This table gives calculated values of the formation energy and mean nearest-neighbour distance for 12 crystals of space group R-3m. The calculations were carried out with MACE-MPA-0 in MACE. The column for mean atomic mass comes from the chemical formula alone and not from the calculations.

| crystal | formation energy (eV/atom) | mean nearest-neighbour distance (Å) | mean atomic mass (u) |
|---|---|---|---|
| La2AgAu4Pb | −0.633 | 3.0682 | 172.60 |
| Zr2FePt3 | −0.738 | 2.7194 | 137.26 |
| ZnPb6S7 | −0.499 | 2.9213 | 109.50 |
| CuMo | 0.352 | 2.6757 | 79.75 |
| SrCaBr4 | −2.209 | 3.1189 | 74.55 |
| MgSn3S4 | −0.615 | 2.8314 | 63.58 |
| TiAl3Co3W | −0.181 | 2.5924 | 61.18 |
| NaVSe2 | −0.871 | 2.7029 | 57.97 |
| La4Zr3HfO14 | −3.676 | 2.1785 | 55.99 |
| TiTaO4 | −2.826 | 2.1043 | 48.80 |
| La4Si3O12 | −3.202 | 1.9284 | 43.78 |
| Al3InCd2O8 | −2.313 | 2.0020 | 39.18 |

In this set, SrCaBr4 stands at the top in mean nearest-neighbour distance, with 3.1189 Å, and La4Si3O12 at the bottom, with 1.9284 Å. The mean atomic mass and the mean nearest-neighbour distance tend to rise together: most crystals with a higher mean atomic mass also have a larger mean nearest-neighbour distance. The comparison of Zr2FePt3 with SrCaBr4 runs against this pattern. Although Zr2FePt3 has a higher mean atomic mass (137.26 u versus 74.55 u), its mean nearest-neighbour distance of 2.7194 Å is smaller than that of SrCaBr4 (3.1189 Å). CuMo and MgSn3S4 also do not follow the tendency. Of the two, CuMo has the higher mean atomic mass, 79.75 u against 63.58 u. Its mean nearest-neighbour distance, however, is smaller, at 2.6757 Å against 2.8314 Å for MgSn3S4.